### Calculated mean nearest-neighbour distance, elastic constant C44 and Poisson's ratio of crystals that contain tin

The table lists the mean nearest-neighbour distance, elastic constant C44 and Poisson's ratio of 10 crystals that contain tin, calculated with SevenNet-0 in SevenNet 0.13.0. The mean atomic mass is fixed by the formula and does not depend on the calculations.

```
crystal	mean atomic mass (u)	mean nearest-neighbour distance (Å)	C44 (GPa)	Poisson's ratio
GeSnPb6C6 (R3m)	107.6	2.33	5	0.41
NaAgSn (P6_3/mmc)	83.2	2.96	9	0.36
MgAuSn (P6_3mc)	113.3	2.80	13	0.43
Zr10Al3Sn3 (P-62m)	84.3	2.87	30	0.35
Ca6SnPbO2 (Fm-3m)	59.8	2.63	34	0.26
SrSnSO2 (P4/mmm)	54.1	2.34	34	0.27
MgCdSn2O6 (R3)	47.0	2.09	40	0.32
TiCo2Sn (Heusler)	71.1	2.64	43	0.46
SrHf2SnO6 (P4/mmm)	65.9	2.24	66	0.29
Mg4SiSnO8 (F-43m)	26.6	1.89	86	0.29
```

Crystals with a higher mean atomic mass tend to have a lower elastic constant C44. A deviation: TiCo2Sn has mean atomic mass 71.1 u and elastic constant C44 43 GPa, while SrSnSO2 has mean atomic mass 54.1 u and elastic constant C44 34 GPa. Although the mean atomic mass of TiCo2Sn is higher, its elastic constant C44 is higher.

SrHf2SnO6 and MgCdSn2O6 also depart from the tendency. SrHf2SnO6 has the higher mean atomic mass (65.9 u against 47.0 u), but its elastic constant C44, 66 GPa, is higher than that of MgCdSn2O6, 40 GPa. Of the crystals listed, Mg4SiSnO8 has the highest elastic constant C44 (86 GPa) and GeSnPb6C6 the lowest (5 GPa).